Minimum direct gap, surface energy and electron affinity of films with (110) faces

The 12 films with (110) faces in the following table were each treated with PBE in the unnamed code, and the table shows the calculated minimum direct gap, surface energy and electron affinity.

```
crystal      crystal structure    film  minimum direct gap (eV)  surface energy (J/m²)  electron affinity (eV)
InAs(110)          zinc blende  10.9 Å                     0.58                   0.45                     4.3
SnO2(110)               rutile  10.2 Å                     0.75                   1.02                     6.5
GaAs(110)          zinc blende  12.2 Å                     0.87                   0.57                     4.0
ZnO(110)           zinc blende   6.5 Å                     1.36                   0.86                     4.6
CdTe(110)          zinc blende   7.0 Å                     1.47                   0.22                     3.8
CsAu(110)            CsCl type  12.4 Å                     1.50                   0.13                     2.3
SiO2(110)               C222_1  13.2 Å                     1.59                   1.75                     4.9
Rb2Se(110)        antifluorite  11.5 Å                     1.60                   0.21                     1.8
BaS(110)             rock salt   9.1 Å                     2.29                   0.62                     1.7
Li2S(110)         antifluorite   8.1 Å                     3.60                   0.50                     1.8
SiGeO4(110)             C222_1  10.2 Å                     4.06                   1.02                     4.4
RbKCl2(110)             P4/mmm   9.8 Å                     4.74                   0.11                     1.3
```

The surface energy ranges from 0.11 J/m² for RbKCl2(110) to 1.75 J/m² for SiO2(110). Crystals with a larger electron affinity tend to have a higher surface energy as well, although the trend is not perfect. The trend does not hold everywhere. Compare CdTe(110) and BaS(110), with an electron affinity of 3.8 eV and 1.7 eV respectively. Although CdTe(110) has the larger electron affinity, its surface energy of 0.22 J/m² is lower than the 0.62 J/m² found for BaS(110). The mean surface energy is 1.16 J/m² among the 4 crystals that contain oxygen and 0.35 J/m² among the remainder.